# Calculated minimum direct gaps for crystals of four elements

The values in the table are computed ones: the minimum direct gaps of 12 crystals of four elements, from PBE runs in CP2K 2026.2. The crystal structures were relaxed beforehand with PBEsol, a different method from the one used for these values. Unlike the other columns, the mean atomic mass needs no calculation. It follows from the formula.

| crystal | mean atomic mass (u) | minimum direct gap (eV) |
|---|---|---|
| Na2LiScF6 (Fm-3m) | 21.19 | 6.2 |
| Al3GaB2N6 (P3m1) | 21.36 | 3.6 |
| CaSc2ZrO6 (P2_1/c) | 31.72 | 3.3 |
| Ca2ScNbO6 (I4/m) | 31.40 | 3.3 |
| Sr2HfTiO6 (P4/m) | 49.76 | 2.8 |
| ZrHfPb2O6 (Pmm2) | 78.01 | 2.6 |
| HfIn2GeO7 (Cm) | 53.89 | 2.5 |
| ZrTi2GeO8 (P-4m2) | 32.30 | 1.8 |
| SiGeSn2O8 (P3m1) | 38.84 | 1.7 |
| Zn2Sn2SeS3 (P3m1) | 67.92 | 1.3 |
| MgCd3Sn2O8 (Pm) | 51.92 | 1.0 |
| Pb4TeSe2S (P4mm) | 143.30 | 0.5 |

The largest minimum direct gap belongs to Na2LiScF6 (6.2 eV), the smallest minimum direct gap to Pb4TeSe2S (0.5 eV). Most crystals with a higher mean atomic mass show a smaller minimum direct gap, but this holds as a tendency rather than a rule. An example that breaks the trend is ZrHfPb2O6, which has a higher mean atomic mass than SiGeSn2O8 (78.01 u and 38.84 u) but a minimum direct gap that is larger (2.6 eV and 1.7 eV). We see the same kind of deviation for Sr2HfTiO6 relative to ZrTi2GeO8. Its mean atomic mass is higher (49.76 u, compared with 32.30 u for ZrTi2GeO8), and still its minimum direct gap is larger, at 2.8 eV as opposed to 1.8 eV. For the 3 crystals that contain scandium, the minimum direct gap averages 4.3 eV, compared with 2.0 eV for all the others. With nearly equal mean atomic mass (21.19 u and 21.36 u), Na2LiScF6 and Al3GaB2N6 still end up with quite different values of the minimum direct gap, 6.2 eV and 3.6 eV.